Table of outward shift of the neighbours and defect formation energy for tellurium vacancies

For 14 tellurium vacancies, the outward shift of the neighbours and defect formation energy were calculated with r2SCAN+rVV10. The calculations were run in the unnamed plane-wave code, and the results are collected in the table.

```
crystal        crystal structure                                                defect  mean outward shift of neighbours (Å)  defect formation energy (eV)
ScGeSbTe4                    R3m  Te vacancy (next to 3 Sb and 3 Sc), cell of 27 atoms                                   0.0                           3.0
MgZn2Cd2Te5                  R3m  Te vacancy (next to 1 Mg and 3 Zn), cell of 29 atoms                                  -0.3                           3.7
ReMo3Te8                    Pmm2            Te vacancy (site 4 of 4), cell of 23 atoms                                  -0.1                           3.0
Sc2Ge2Te5                  P-3m1  Te vacancy (next to 3 Ge and 3 Sc), cell of 35 atoms                                  -0.2                           2.6
Ge4Sb2Te7                   R-3m            Te vacancy (site 2 of 4), cell of 51 atoms                                  -0.2                           1.6
Zn3Te2Se                   I-4m2                          Te vacancy, cell of 29 atoms                                  -0.2                           3.3
Mo4Te5S3                      Cm            Te vacancy (site 3 of 5), cell of 23 atoms                                  -0.1                           3.0
ZrPtTeS3                    P3m1                          Te vacancy, cell of 23 atoms                                   0.0                           2.0
W2Mo2Te5Se2S                  Cm            Te vacancy (site 5 of 5), cell of 23 atoms                                  -0.1                           2.5
Ge2SnSb6Te9S3                 Cm            Te vacancy (site 6 of 6), cell of 41 atoms                                  -0.3                           1.8
W2Mo2Te7Se                    Pm            Te vacancy (site 5 of 7), cell of 23 atoms                                   0.0                           2.9
Mo2Te3Se                    P3m1            Te vacancy (site 3 of 3), cell of 23 atoms                                   0.0                           3.0
Ge2Sb4Te7Se                   Cm            Te vacancy (site 5 of 7), cell of 27 atoms                                  -0.2                           1.5
Pb4TeSe3                   Pm-3m                          Te vacancy, cell of 31 atoms                                  -0.2                           1.9
```

The defect formation energy of the Te vacancy in MgZn2Cd2Te5, 3.7 eV, is the highest value in the table. At the other end, 1.5 eV is obtained for the Te vacancy in Ge2Sb4Te7Se. No clear relation between defect formation energy and outward shift of the neighbours is seen in this table.